This report covers 13 point defects in crystals that contain selenium. Their outward shift of the neighbours, gap between filled and empty levels and defect formation energy were obtained from PBEsol calculations carried out with the unnamed code.

```
crystal        crystal structure                                                              defect  mean outward shift of neighbours (Å)  gap between filled and empty levels (eV)  defect formation energy (eV)
Bi2Sb2Te5Se                    –  Te-on-Bi antisite (next to 1 Se and 5 Te), sheet, cell of 20 atoms                                 0.074                                     0.000                          1.14
Li3PSe2S2                     C2                                        Se vacancy, cell of 31 atoms                                 0.069                                     1.951                          1.22
HfSn3SeS7                    R3m                           S vacancy (site 2 of 3), cell of 23 atoms                                 0.057                                     0.213                          1.31
GeSn4Te4Se                    Cm                   Se-on-Sn antisite (site 3 of 4), cell of 30 atoms                                 0.010                                     0.000                          1.34
Zn3Hg2Se5                    R3m                   Se-on-Hg antisite (site 2 of 2), cell of 30 atoms                                -0.007                                     0.492                          1.45
InSbSe3                        –  Sb-on-Se antisite (next to 3 In and 3 Sb), sheet, cell of 35 atoms                                 0.048                                     0.000                          1.55
Cd3Hg3Te3Se2S                 Cm                   Te-on-Hg antisite (site 2 of 2), cell of 36 atoms                                 0.098                                     0.000                          1.68
GaInAg2Se4                   I-4                                        Se vacancy, cell of 31 atoms                                 0.139                                     0.639                          2.12
Mg2SnPbSe4                  Pmm2                          Se vacancy (site 3 of 4), cell of 31 atoms                                -0.069                                     0.277                          2.31
AlGaCu2Se4                   I-4                                        Ga vacancy, cell of 39 atoms                                -0.177                                     0.000                          2.53
Zn3Cd3Te4Se2                P3m1                Se vacancy (next to 3 Cd and 1 Zn), cell of 35 atoms                                -0.323                                     0.391                          2.83
Zn3CdSeS3                     Cm                    Zn-on-S antisite (site 4 of 6), cell of 32 atoms                                 0.023                                     0.000                          4.26
LaGaSe2O                  Pca2_1                                         O vacancy, cell of 39 atoms                                 0.190                                     0.182                          5.30
```

The gap between filled and empty levels does not follow the defect formation energy in any clear way across these crystals. We treat the defects as neutral, and the defect energies assume that atoms are exchanged with the pure elements.